The formation energy, Poisson's ratio and longitudinal speed of sound of 16 crystals of space group P3m1 were calculated with PET-OMat-S+D3(BJ), using UPET 0.3.1, and are collected in the table.

| crystal | formation energy (eV/atom) | Poisson's ratio | longitudinal speed of sound (km/s) |
|---|---|---|---|
| Mg6Te2Se3S | -1.105 | 0.378 | 4.3 |
| Zn2Hg2TeSe2S | -0.341 | 0.357 | 3.3 |
| Cd2AsI | -0.268 | 0.357 | 2.7 |
| ZnCd2Te2Se | -0.423 | 0.348 | 3.4 |
| Zn3HgSe4 | -0.505 | 0.330 | 3.8 |
| Zn3HgS4 | -0.676 | 0.327 | 4.5 |
| Zn3HgTe4 | -0.293 | 0.325 | 3.3 |
| In2SbAs | -0.078 | 0.325 | 3.5 |
| Zn2TeSe | -0.492 | 0.319 | 3.9 |
| Zn3Te2Se | -0.456 | 0.311 | 3.8 |
| GaIn5As5P | -0.174 | 0.292 | 4.2 |
| Al3In3As5P | -0.272 | 0.292 | 4.8 |
| Al2GaP2N | -0.484 | 0.283 | 7.2 |
| Al3As2P | -0.458 | 0.274 | 6.3 |
| YScAlN3 | -1.674 | 0.249 | 8.5 |
| GaAlN2 | -1.080 | 0.243 | 8.6 |

Crystals with a higher Poisson's ratio mostly have a lower longitudinal speed of sound. Compare Mg6Te2Se3S with Zn3HgTe4: the Poisson's ratio is 0.378 and 0.325 respectively, so Mg6Te2Se3S has the higher Poisson's ratio, yet its longitudinal speed of sound is higher (4.3 km/s against 3.3 km/s). The tendency also fails for Zn3HgS4 and Zn3Te2Se. Although Zn3HgS4 has the higher Poisson's ratio of the two (0.327, against 0.311 for Zn3Te2Se), its longitudinal speed of sound is higher: 4.5 km/s as opposed to 3.8 km/s.